Overview of the calculated surface energy, band gap and ionisation energy of films with (010) faces

Calculations with PBEsol, carried out in GPAW 26.7.0, provided the surface energy, band gap and ionisation energy of the 15 films with (010) faces given in the table.

```
crystal            crystal structure    film  surface energy (J/m²)  band gap (eV)  ionisation energy (eV)
Si2N2O(010)                   Cmc2_1  11.0 Å                   2.16          3.149                   6.612
Mg2SiO4(010)                    Pbam  13.2 Å                   1.72          3.703                   5.876
Zn2CdO3(010)                    Imm2  10.0 Å                   0.97          0.786                   6.178
SiGeO4(010)                   Pmn2_1   8.7 Å                   0.96          3.131                   8.440
Al4As3P(010)                      Cm   7.9 Å                   0.75          1.640                   5.607
SrCaSn(010)                     Pnma  10.3 Å                   0.74          0.247                   3.033
AuBiO3(010)                     Ama2   6.6 Å                   0.65          1.093                   5.456
Zn2BeSeS2(010)                  Imm2  22.2 Å                   0.56          2.568                   5.835
GaIn3Sb2As2(010)                  Cm   8.8 Å                   0.49          0.791                   4.746
InTe(010)                       C2/m   6.7 Å                   0.46          0.146                   4.815
MgCd2HgSe4(010)                   Cm   4.3 Å                   0.29          1.906                   5.799
Ca2Ge2Te3Se3(010)                 Cm   4.8 Å                   0.25          1.255                   4.984
CsPbI3(010)                     Pnma   9.5 Å                   0.16          2.689                   5.666
RbC2N3(010)                     Pbcm   9.8 Å                   0.09          4.420                   6.212
CsCNO(010)                      Pnma   9.6 Å                   0.06          4.405                   5.546
```

In general, a larger band gap is accompanied by a higher ionisation energy. Counter to this tendency, the ionisation energy of CsCNO(010) (5.546 eV) is lower than that of Zn2CdO3(010) (6.178 eV), even though the band gap of CsCNO(010) is larger (4.405 eV vs 0.786 eV). The ionisation energy is highest for SiGeO4(010) (8.440 eV) and lowest for SrCaSn(010) (3.033 eV).